Calculated distance to the site's neighbours and substitution energy of zinc-doped crystals that contain phosphorus

Listed below are the distance to the site's neighbours and substitution energy of 10 zinc-doped crystals that contain phosphorus. All values were obtained from MACE-MPA-0 calculations in MACE.

```
crystal      crystal structure                                                              defect  mean distance to neighbours (Å)  substitution energy (eV)
Li3P                  P6_3/mmc  Zn-doped, +2% biaxial strain in the (0001) plane, cell of 72 atoms                            2.684                       0.4
GaInSbP                    R3m                                          Zn-doped, cell of 28 atoms                            2.596                       0.0
Al3In3As5P                P3m1                                          Zn-doped, cell of 36 atoms                            2.524                       0.6
Al3GaSbAs2P                 Pm                                          Zn-doped, cell of 32 atoms                            2.510                       0.3
AlIn5As4P2                Pmm2                                          Zn-doped, cell of 24 atoms                            2.494                       0.1
Al6As5P                     Cm                                          Zn-doped, cell of 36 atoms                            2.474                       0.9
Al3Ga3AsP5                  Cm                                          Zn-doped, cell of 24 atoms                            2.398                       0.8
GaInP2                     R3m                                          Zn-doped, cell of 32 atoms                            2.397                      -0.3
P                            –                                   Zn-doped, sheet, cell of 32 atoms                            2.357                       0.2
BP                 zinc blende                                          Zn-doped, cell of 54 atoms                            2.191                       2.1
```

Zn-doped Li3P has the largest distance to the site's neighbours of all entries, 2.684 Å, while Zn-doped BP has the smallest distance to the site's neighbours, 2.191 Å. The substitution energy and the distance to the site's neighbours show no systematic relation here.

Defect energies are for the neutral charge state and for exchange of atoms with the elements in their pure form.